### Calculated density, band gap and volume per atom of crystals of space group I-4

The 8 crystals of space group I-4 in the table are listed with their density, band gap and volume per atom. These were obtained from calculations with PBE in VASP.

```
crystal	density (g/cm³)	band gap (eV)	volume per atom (Å³)
WSnS4	3.578	0.789	33.3
CsLiWO4	4.266	4.706	21.6
Li2CdSiS4	2.759	3.138	21.3
ZrZnCu2S4	4.204	1.084	20.3
Li2CuS2	2.793	0.000	16.8
Si2GeSnN4	4.882	0.000	12.9
HfGe5N8	6.300	1.247	12.3
LuYV2O8	5.803	2.569	11.8
```

Crystals with a higher density mostly have a smaller volume per atom. An exception: CsLiWO4, with a higher density than Li2CuS2 (4.266 g/cm³ against 2.793 g/cm³), has a volume per atom of 21.6 Å³, which is larger than the 16.8 Å³ of Li2CuS2. Density equals mean atomic mass over volume per atom. For CsLiWO4 the volume per atom is larger than for Li2CuS2, but the mean atomic mass is also larger, 55.38 u against 28.31 u, and by a greater factor. Hence CsLiWO4 is the denser crystal. Likewise, WSnS4 has a higher density than Li2CdSiS4 (3.578 g/cm³ vs. 2.759 g/cm³) and nevertheless a larger volume per atom (33.3 Å³ vs. 21.3 Å³). WSnS4 takes more room per atom than Li2CdSiS4 and is nevertheless denser. Its atoms are heavier on average, 71.80 u compared with 35.33 u, and since density is mean atomic mass over volume per atom, this is what makes WSnS4 the denser crystal. The largest volume per atom belongs to WSnS4 (33.3 Å³), the smallest volume per atom to LuYV2O8 (11.8 Å³). These results do not establish that each crystal can be made. Some of the structures exist only on paper.